For 10 crystals of space group R-3m I calculated the bulk modulus, formation energy and Debye temperature with MACE-MPA-0, using MACE 0.3.16, and collected the results below. The mean atomic mass is simply taken from each formula and isn't part of the calculated results.

```
crystal,bulk modulus (GPa),mean atomic mass (u),formation energy (eV/atom),elastic Debye temperature (K)
Sc2Al2InN5,210,32.87,-1.131,700.7
V5CN4,288,32.27,-0.921,624.5
Hf2BC,208,94.95,-0.695,450.3
KAsO2,80,36.50,-1.171,448.6
Ti2Co3Ir3,234,106.15,-0.462,416.5
KSbO2,71,48.21,-1.347,340.1
Eu2ZnAl3,52,75.04,-0.383,329.7
TaNb,207,136.93,0.162,283.4
CaLi4ZnSn2,27,46.33,-0.371,200.0
RhPb,78,155.06,0.136,156.1
```

On the whole, bulk modulus goes up with Debye temperature: where the Debye temperature is higher, the bulk modulus tends to be higher too. This does not hold for Hf2BC and Ti2Co3Ir3, though: the Debye temperature of Hf2BC is higher (450.3 K compared with 416.5 K), yet its bulk modulus is lower than that of Ti2Co3Ir3 (208 GPa compared with 234 GPa). With Debye temperature values of 450.3 K and 448.6 K, Hf2BC and KAsO2 are almost level. Their bulk modulus is not, at 208 GPa for Hf2BC and 80 GPa for KAsO2. The highest Debye temperature belongs to Sc2Al2InN5 (700.7 K), the lowest to RhPb (156.1 K).